Mean nearest-neighbour distances of crystals that contain oxygen

The mean nearest-neighbour distances given here for 16 crystals that contain oxygen were obtained by calculation, with MACE-MPA-0 as the method and MACE 0.3.16 as the code. The mean atomic mass is not a calculated result. It follows directly from the chemical formula.

```
crystal      structure  mean nearest-neighbour distance (Å)  mean atomic mass (u)
ZrSiO4            P2_1                                 1.76                 30.55
HfTiPb2O6         I4/m                                 2.14                 73.68
GaPN2O              Cm                                 1.66                 28.94
Zn3SO2            Imm2                                 2.06                 43.37
Ga3InO6            R32                                 1.98                 42.00
Sr2InAgO4       P4/mmm                                 2.23                 57.74
NaCa2Nb3O10     P4/mmm                                 2.09                 33.87
In2CO            Fd-3m                                 2.38                 64.41
NbSi3O8           Cmmm                                 1.85                 25.43
BaCaZrHfO6        Pmmm                                 2.25                 54.31
YTaGe2O6        P4/mmm                                 2.16                 51.11
MgHg5O6             Cm                                 2.19                 93.60
HfGeO4           P-4m2                                 1.94                 52.52
Cd2SiSnO6           R3                                 1.94                 46.76
Na2TaAsO6          R-3                                 1.99                 39.78
CuSn3O4         P4/mmm                                 2.13                 60.46
```

Among all entries, In2CO shows the largest mean nearest-neighbour distance and GaPN2O the smallest mean nearest-neighbour distance, with values of 2.38 Å and 1.66 Å respectively. As a broad tendency, the crystals with a larger mean nearest-neighbour distance are also the ones with a higher mean atomic mass, though not in every case. The tendency does not hold for NaCa2Nb3O10 and HfGeO4. Here the crystal with the larger mean nearest-neighbour distance is NaCa2Nb3O10 (2.09 Å against 1.94 Å), but the mean atomic mass of NaCa2Nb3O10 (33.87 u) is lower than that of HfGeO4 (52.52 u).